Band gaps of crystals of space group P-3m1

I calculated the band gaps of 11 crystals of space group P-3m1 with HSE06, using VASP, and the table lists the results. Before these calculations I relaxed the crystal structures with a different method, PBE. The column of mean atomic mass needs no calculation, since the formula fixes it.

| crystal | mean atomic mass (u) | band gap (eV) |
|---|---|---|
| InTl2AuCl6 | 93.33 | 3.5 |
| Cs2PdC2 | 79.25 | 2.6 |
| Cs3Sb2Br9 | 97.24 | 2.6 |
| AlIn2N3 | 49.77 | 2.0 |
| Rb2PtF6 | 53.33 | 4.8 |
| Cs2PtF6 | 63.88 | 4.8 |
| Li2ZrN2 | 26.62 | 2.8 |
| Mg3SeS2 | 36.00 | 2.9 |
| BaCaRe2H18 | 25.82 | 4.7 |
| Si2Ge | 42.93 | 1.2 |
| Al2InN3 | 35.13 | 3.6 |

I find no clear connection between mean atomic mass and band gap among these crystals.